Computed mean nearest-neighbour distance and surface energy of films with (110) faces

The table below lists 20 films with (110) faces with their mean nearest-neighbour distance and surface energy, all calculated with MACE-MPA-0 in MACE.

```
crystal	crystal structure	film	mean nearest-neighbour distance (Å)	surface energy (J/m²)
CrFeB8(110)	P2/m	7.4 Å	1.76	2.06
SiGeO4(110)	I4_1md	8.6 Å	1.78	0.93
VN(110)	zinc blende	13.8 Å	1.86	1.10
ZnO(110)	rock salt	6.0 Å	2.04	1.34
Ba2YNbO6(110)	Fm-3m	5.9 Å	2.14	1.17
ZrHfN2(110)	P4/mmm	4.5 Å	2.17	1.35
ZrTaC2(110)	P4/mmm	4.6 Å	2.18	2.02
VCoSi(110)	half-Heusler	3.8 Å	2.24	2.00
CdO(110)	rock salt	10.1 Å	2.33	1.09
NbNiSi(110)	half-Heusler	3.9 Å	2.35	1.97
Ni2SiGe(110)	Pmm2	4.5 Å	2.36	0.82
Ta3Co2Mo(110)	Fmm2	4.3 Å	2.46	2.49
FeNi(110)	P4/mmm	8.7 Å	2.48	2.58
ThGa4Co(110)	Cmcm	8.0 Å	2.52	1.22
AlIr(110)	CsCl type	10.5 Å	2.56	1.87
TiAlRu2(110)	Heusler	8.5 Å	2.58	2.47
SrSi2(110)	I4_1/amd	7.8 Å	2.60	0.68
TiNbRu2(110)	P4/mmm	6.6 Å	2.66	2.23
Mo(110)	bcc	15.5 Å	2.70	2.76
CrAu4(110)	I4/m	13.8 Å	2.83	0.97
```

For this set of crystals, knowing the surface energy tells us little about the mean nearest-neighbour distance. If we take only the 4 crystals that contain oxygen, the mean surface energy is 1.13 J/m². For the rest it is 1.79 J/m².